Calculated elastic constant C44, bulk modulus and Young's modulus of crystals of three elements

The table below lists the elastic constant C44, bulk modulus and Young's modulus of 13 crystals of three elements, all calculated with PBEsol in the unnamed code.

| crystal | structure | C44 (GPa) | bulk modulus (GPa) | Young's modulus (GPa) |
|---|---|---|---|---|
| K5Ba2Sb3 | I4/mmm | 9 | 16 | 21 |
| SnPb6Te7 | R-3m | 46 | 45 | 69 |
| Zn3Te2Se | P3m1 | 22 | 54 | 65 |
| MgHg3S4 | P3m1 | 13 | 59 | 44 |
| MgZr2Ti | P4/mmm | 53 | 78 | 96 |
| CaCuN | P6_3/mmc | 53 | 109 | 137 |
| Ti2AlB | P6_3/mmc | 84 | 117 | 186 |
| HfCo4Ge6 | I-42m | 74 | 157 | 170 |
| NbCu2Pt | P4/mmm | 20 | 194 | 70 |
| Zr2BC | P-3m1 | 178 | 200 | 286 |
| ZnFeCo2 | Heusler | 157 | 206 | 222 |
| Ta3P2C | R32 | 152 | 234 | 281 |
| TiW2B6 | R-3m | 173 | 303 | 462 |

The values of bulk modulus span the interval between K5Ba2Sb3, at 16 GPa, and TiW2B6, at 303 GPa. The bulk modulus and the Young's modulus tend to rise together: most crystals with a higher bulk modulus also have a higher Young's modulus.

Not every pair follows this rule. With 59 GPa against 45 GPa, MgHg3S4 has a higher bulk modulus than SnPb6Te7, but its Young's modulus is lower: 44 GPa compared with 69 GPa. If the table is divided into the 3 crystals that contain boron and the others, the mean bulk modulus of the two groups is 207 GPa and 115 GPa respectively.